### A comparison of maximum gap near the Fermi level and maximum atomic spin moment in point defects in crystals that contain oxygen

For this report, 11 point defects in crystals that contain oxygen were studied. Their maximum gap near the Fermi level and maximum atomic spin moment, as calculated with PBEsol in VASP 6.6.1, are shown in the table.

```
crystal	crystal structure	defect	max. gap near the Fermi level (eV)	max. spin moment of an atom (μB)
SrO	rock salt	As-doped, cell of 32 atoms	1.9	0.31
Sc2ZnSiO6	P2_1/c	Si-on-Zn antisite, cell of 40 atoms	4.3	0.24
ZnWO4	F-43m	25% V	3.9	0.20
MnCr2O4	spinel	O vacancy (site 2 of 2), cell of 27 atoms	0.5	4.30
Mg2SiGeO6	R3	Mg-on-Ge antisite, cell of 40 atoms	4.6	0.16
AlGaO3	–	Hg-doped, sheet, cell of 35 atoms	1.7	0.13
Y2O3	P6/mmm	Y vacancy, cell of 29 atoms	2.6	0.17
La2Ti2O7	Cmc2_1	7.14% N	1.4	0.49
MgTiO3	–	As-doped, sheet, cell of 30 atoms	0.8	0.35
HfSnO4	P-42_1m	Hf vacancy, cell of 47 atoms	2.5	0.45
MgZnO2	Pmc2_1	Cu-doped, cell of 32 atoms	1.1	0.59
```

In most cases, a crystal with a larger maximum gap near the Fermi level has a smaller maximum atomic spin moment. The Si-on-Zn antisite in Sc2ZnSiO6 departs from this tendency: its maximum gap near the Fermi level is larger than that of Hg-doped AlGaO3 (4.3 eV against 1.7 eV), yet its maximum atomic spin moment is larger (0.24 μB against 0.13 μB). Among these crystals, the maximum gap near the Fermi level is largest for the Mg-on-Ge antisite in Mg2SiGeO6 (4.6 eV) and smallest for the O vacancy in MnCr2O4 (0.5 eV).